Computed density of states near the Fermi level and substitution energy for phosphorus-doped crystals

Below are 11 phosphorus-doped crystals with their density of states near the Fermi level and substitution energy. The values come from calculations with PBE, run in VASP.

```
crystal     crystal structure                            defect  DOS within 0.4 eV of the Fermi level (states/eV per atom)  substitution energy (eV)
LaB4C2                   Amm2         P-doped, cell of 28 atoms                                                      0.203                     1.762
PtIrO4                P-42_1m         P-doped, cell of 24 atoms                                                      0.529                     1.694
Cu8SbAs3                 Amm2         P-doped, cell of 24 atoms                                                      0.322                     0.042
HfCdAu2Sn2                R3m         P-doped, cell of 24 atoms                                                      0.283                     0.394
Si5C                     P3m1         P-doped, cell of 24 atoms                                                      0.111                    -2.050
PdPtTe2Se2                 Pm         P-doped, cell of 24 atoms                                                      0.361                     0.455
ZrHfAs2                 P-6m2         P-doped, cell of 32 atoms                                                      0.345                    -0.264
Y2BBr2N                     –  P-doped, sheet, cell of 24 atoms                                                      0.220                     0.897
TaWMoN3                  P3m1         P-doped, cell of 24 atoms                                                      0.433                     1.429
HfC                 rock salt         P-doped, cell of 32 atoms                                                      0.153                     0.562
La2C3                   I-43d         P-doped, cell of 40 atoms                                                      0.540                    -1.183
```

The density of states near the Fermi level is highest for P-doped La2C3 (0.540 states/eV per atom) and lowest for P-doped Si5C (0.111 states/eV per atom). Knowing the substitution energy of a crystal here says little about its density of states near the Fermi level.

Each defect is neutral. Its energy assumes atoms are exchanged with the pure elements.